# Calculated Fermi velocities for crystals of space group P3m1

I ran PW91 calculations in FLEUR MaX-R8.1 for 11 crystals of space group P3m1 and collected their Fermi velocities in the table below. I did not relax the structures in this step. They had been relaxed with PBE beforehand. The mean atomic mass in the table is not a calculated result. It follows directly from the chemical formula.

| crystal | mean Fermi velocity (×10⁵ m/s) | mean atomic mass (u) |
|---|---|---|
| TiAl2Ni | 1.972 | 40 |
| TiAl2Ag | 2.312 | 52 |
| InCo2Cu | 2.898 | 74 |
| AlFeAsN | 2.955 | 43 |
| HfTiCN | 4.054 | 63 |
| TaWGe | 4.550 | 146 |
| HfNbCN | 4.666 | 74 |
| AlFeSbN | 5.032 | 55 |
| ZrHfCN | 5.088 | 74 |
| GaSnPbH | 5.660 | 99 |
| PdPtBiSb | 7.021 | 158 |

Of all entries, PdPtBiSb shows the highest Fermi velocity (7.021 ×10⁵ m/s), while TiAl2Ni shows the lowest Fermi velocity (1.972 ×10⁵ m/s). I see a tendency for the Fermi velocity to follow the mean atomic mass: where the mean atomic mass is higher, the Fermi velocity is mostly higher too.

One exception is InCo2Cu: its mean atomic mass is higher than that of AlFeSbN (74 u against 55 u), yet its Fermi velocity is lower (2.898 ×10⁵ m/s against 5.032 ×10⁵ m/s). Mean Fermi velocity: 2.779 ×10⁵ m/s for the 3 crystals that contain titanium, 4.734 ×10⁵ m/s for the others.